The following table reports the mean nearest-neighbour distance and longitudinal speed of sound of 11 crystals that contain germanium. All values were computed at the PET-MAD-S 1.6+D3(BJ) level with UPET 0.3.1.

```
crystal,structure,mean nearest-neighbour distance (Å),longitudinal speed of sound (km/s)
Si3GeO8,P2/m,1.78,10.64
Ge3N4,Fd-3m,1.91,8.43
HfSi2Ge3N8,C2,1.77,7.07
ZrZn4SiGeSnN8,P1,1.89,6.80
Ge2SnN4,P2_1/m,1.86,6.56
Mg2Ge,antifluorite,2.74,6.18
GeSn2N4,P2_1/m,1.92,5.81
Ru2SiGe,P2_1,2.40,5.22
ZnCdGeS4,Imma,2.42,5.04
CdGeAs2,I-42d,2.48,4.30
Zn2GeSe2S2,Fmm2,2.30,4.24
```

Among the crystals considered, Si3GeO8 has the highest longitudinal speed of sound (10.64 km/s) and Zn2GeSe2S2 the lowest (4.24 km/s). For most of the crystals, a larger mean nearest-neighbour distance goes together with a lower longitudinal speed of sound. An exception is Mg2Ge: its mean nearest-neighbour distance (2.74 Å) is larger than that of Zn2GeSe2S2 (2.30 Å), yet its longitudinal speed of sound (6.18 km/s) is higher than that of Zn2GeSe2S2 (4.24 km/s). A similar mean nearest-neighbour distance does not imply a similar longitudinal speed of sound, as Si3GeO8 (1.78 Å, 10.64 km/s) and HfSi2Ge3N8 (1.77 Å, 7.07 km/s) show.